Listed below are 10 crystals of space group R-3c together with their formation energy, mean nearest-neighbour distance and band gap, as calculated in Quantum ESPRESSO 7.5 at the PBEsol level. The column of mean atomic masses needs no calculation, since it comes straight from the formula.

```
crystal,mean atomic mass (u),formation energy (eV/atom),mean nearest-neighbour distance (Å),band gap (eV)
Ga2C3N6,23.6,-0.06,1.373,1.8
Al5Co,32.3,-0.07,2.675,0.0
Al5Rh,39.6,-0.29,2.700,0.0
AlGaSe3,66.7,-0.52,2.395,0.0
AlGaS3,38.6,-0.77,2.258,1.2
Ga2O3,37.5,-1.93,1.929,2.7
Ba4PtO6,76.4,-2.22,2.302,1.8
AlGaO3,28.9,-2.43,1.842,3.1
HfZnO3,58.4,-2.70,1.949,3.5
AlBO3,17.2,-2.80,1.492,5.8
```

The largest mean nearest-neighbour distance in the table belongs to Al5Rh, at 2.700 Å, and the smallest to Ga2C3N6, at 1.373 Å. The band gap and the mean nearest-neighbour distance tend to move in opposite directions: a larger band gap mostly goes with a smaller mean nearest-neighbour distance. The trend does not hold for HfZnO3 and Ga2C3N6. Although the band gap of HfZnO3 is larger (3.5 eV against 1.8 eV), its mean nearest-neighbour distance of 1.949 Å is larger than the 1.373 Å of Ga2C3N6.

Band gaps from PBEsol should be read as usually somewhat smaller than measured values.